# Calculated mean nearest-neighbour distance, Fermi velocity and density of crystals of two elements

The table lists the mean nearest-neighbour distance, Fermi velocity and density of 10 crystals of two elements. The values were calculated with r2SCAN+D3(BJ) in GPAW 26.7.0. The mean atomic mass is not a calculated result. It follows from the chemical formula.

```
crystal            mean atomic mass (u)  mean nearest-neighbour distance (Å)  mean Fermi velocity (×10⁵ m/s)  density (g/cm³)
GeC (WC type)                        42                                 2.22                           10.56             6.44
CuCl2 (P4/mmm)                       45                                 2.24                            4.79             3.00
CuS2 (R-3m)                          43                                 2.33                            5.50             4.42
HBr (rock salt)                      40                                 2.42                            3.79             4.74
CuS (rock salt)                      48                                 2.42                            7.80             5.60
LiHg (CsCl type)                    104                                 2.84                           12.47             9.80
CdAg (CsCl type)                    110                                 2.87                           16.16            10.02
LiIn (CsCl type)                     61                                 2.89                           13.11             5.44
InTe (rock salt)                    121                                 3.09                            9.96             6.85
BiI (zinc blende)                   168                                 3.23                            3.64             5.38
```

Most crystals with a higher Fermi velocity also show a higher density. Compare LiIn and InTe. The Fermi velocity is 13.11 ×10⁵ m/s for LiIn and 9.96 ×10⁵ m/s for InTe. The density is 5.44 g/cm³ for LiIn and 6.85 g/cm³ for InTe. So LiIn has the higher Fermi velocity but the lower density. CuCl2 and BiI likewise depart from the pattern. Although CuCl2 has a higher Fermi velocity (4.79 ×10⁵ m/s versus 3.64 ×10⁵ m/s), its density is lower (3.00 g/cm³ versus 5.38 g/cm³).